Computed band gap, effective electron mass and mean nearest-neighbour distance for crystals of three elements

For 12 crystals of three elements, the band gap, effective electron mass and mean nearest-neighbour distance were calculated with r2SCAN+D3(BJ), using the unnamed code. The results are given in the following table.

```
crystal      structure  band gap (eV)  electron mass (mₑ)  mean nearest-neighbour distance (Å)
Sc3In2N5        I4/mmm           0.67                 0.3                                2.236
Zr4Se3S5            P1           0.83                 0.7                                2.581
Pt3SnS8          P-3m1           1.04                 0.4                                2.406
Si2SeS3          P-3m1           1.34                 0.4                                2.329
HfSnS4           P-3m1           1.39                 0.6                                2.555
GeSnS4          I4_1/a           1.42                 0.2                                2.261
LiCuS     half-Heusler           1.47                 0.2                                2.373
YTlO3              R32           1.54                 0.3                                2.219
SiC3N4              Pm           1.78                 0.7                                1.487
Ba3MoO6           C2/m           2.36                 0.9                                2.140
SnSiO4           P-6m2           3.58                 0.6                                1.679
Y3InO6              Pc           4.39                 0.5                                2.196
```

Crystals with a larger mean nearest-neighbour distance generally had a smaller band gap. An exception to this tendency was HfSnS4: its mean nearest-neighbour distance was larger than that of Sc3In2N5 (2.555 Å against 2.236 Å), yet its band gap was larger (1.39 eV against 0.67 eV). Y3InO6 and SiC3N4 also departed from the tendency: the mean nearest-neighbour distance of Y3InO6 was larger (2.196 Å compared with 1.487 Å), but its band gap (4.39 eV) was larger than the band gap of SiC3N4 (1.78 eV). Among these crystals, SiC3N4 had the smallest mean nearest-neighbour distance (1.487 Å) and Zr4Se3S5 the largest (2.581 Å). With values of mean nearest-neighbour distance of 2.236 Å and 2.196 Å, Sc3In2N5 and Y3InO6 were almost alike in this respect, yet their band gap was clearly different: 0.67 eV for Sc3In2N5 and 4.39 eV for Y3InO6.